Computed net spin moment per atom and degree of spin polarisation near the Fermi level for a set of crystals of space group Cmmm

For 18 crystals of space group Cmmm, the net spin moment per atom and degree of spin polarisation near the Fermi level listed here were calculated with WC, using FLEUR. Before these calculations, the structures were relaxed with another method, PBE.

\begin{tabular}{lrr}
\hline
crystal & net moment per atom (μB) & degree of spin polarisation (\%) \\
\hline
Fe3Co & 2.289 & 10.20 \\
Fe4Co3Pt & 2.130 & 68.97 \\
Fe4Co3Pd & 2.120 & 70.02 \\
Fe4Co3Ni & 2.119 & 69.79 \\
GdGa2Cu & 1.789 & 8.98 \\
GdGa2Ni & 1.778 & 4.62 \\
Co3Rh & 1.414 & 54.88 \\
Co3Pd & 1.397 & 76.71 \\
CoAg & 0.884 & 73.99 \\
ZrHfCr2N4 & 0.719 & 20.09 \\
Ni5Pt & 0.599 & 74.39 \\
Ni3Pd & 0.532 & 66.37 \\
NiCuF4 & 0.499 & 94.60 \\
NbCrO4 & 0.499 & 90.56 \\
ZrV & 0.452 & 7.74 \\
CsKFe4As4 & 0.307 & 66.03 \\
TiVO4 & 0.167 & 99.05 \\
VMoSe4 & 0.060 & 11.15 \\
\hline
\end{tabular}

Judging from this table, the degree of spin polarisation near the Fermi level says little about the net spin moment per atom. On average, the net spin moment per atom is 1.765 μB for the 7 crystals that contain cobalt, against 0.673 μB for the rest. Of the crystals listed, Fe3Co has the largest net spin moment per atom, 2.289 μB, and VMoSe4 the smallest, 0.060 μB. In the series Fe4Co3Ni 2.119 μB, Fe4Co3Pd 2.120 μB, Fe4Co3Pt 2.130 μB, the net spin moment per atom increases steadily from one member to the next.